### Summary of calculated effective hole mass, band gap and effective electron mass in crystals of two elements

For 10 crystals of two elements, the table gives the effective hole mass, band gap and effective electron mass. These are calculated values, obtained with PBE in PySCF 2.15.1. We took the structures as relaxed with PBEsol and did not relax them again. The mean atomic mass is included for reference and follows from the formula, not from any calculation.

| crystal | structure | hole mass (mₑ) | mean atomic mass (u) | band gap (eV) | electron mass (mₑ) |
|---|---|---|---|---|---|
| ZnSe | wurtzite | 0.27 | 72.2 | 1.36 | 0.102 |
| CdS | zinc blende | 0.29 | 72.2 | 1.14 | 0.124 |
| InI | Cmcm | 0.19 | 120.9 | 0.93 | 0.193 |
| Si2Ge | P-3m1 | 0.18 | 42.9 | 0.57 | 0.273 |
| SnC | zinc blende | 0.26 | 65.4 | 1.24 | 0.288 |
| Li3Sb | Fm-3m | 0.27 | 35.6 | 0.74 | 0.361 |
| Li3As | Fm-3m | 0.34 | 23.9 | 1.19 | 0.409 |
| Li3P | Fm-3m | 0.40 | 12.9 | 1.53 | 0.433 |
| CaI2 | Pnnm | 0.66 | 98.0 | 3.36 | 0.619 |
| CsF | rock salt | 2.15 | 76.0 | 5.58 | 1.535 |

There is a tendency for the effective hole mass and the effective electron mass to rise together, so a larger effective hole mass usually comes with a larger effective electron mass. One exception is ZnSe, with an effective hole mass of 0.27 mₑ and an effective electron mass of 0.102 mₑ, compared with Si2Ge, with an effective hole mass of 0.18 mₑ and an effective electron mass of 0.273 mₑ. Its effective hole mass is larger, but its effective electron mass is smaller.

CdS and SnC also go against the tendency. The effective hole mass of CdS is larger (0.29 mₑ against 0.26 mₑ), but its effective electron mass (0.124 mₑ) is smaller than that of SnC (0.288 mₑ). In this table, CsF has the largest effective electron mass, at 1.535 mₑ, and ZnSe the smallest, at 0.102 mₑ. Along Li3P 0.433 mₑ, Li3As 0.409 mₑ, Li3Sb 0.361 mₑ, where one element moves down its group and the rest stays the same, the effective electron mass goes down at every step. PBE tends to underestimate band gaps compared with measurements.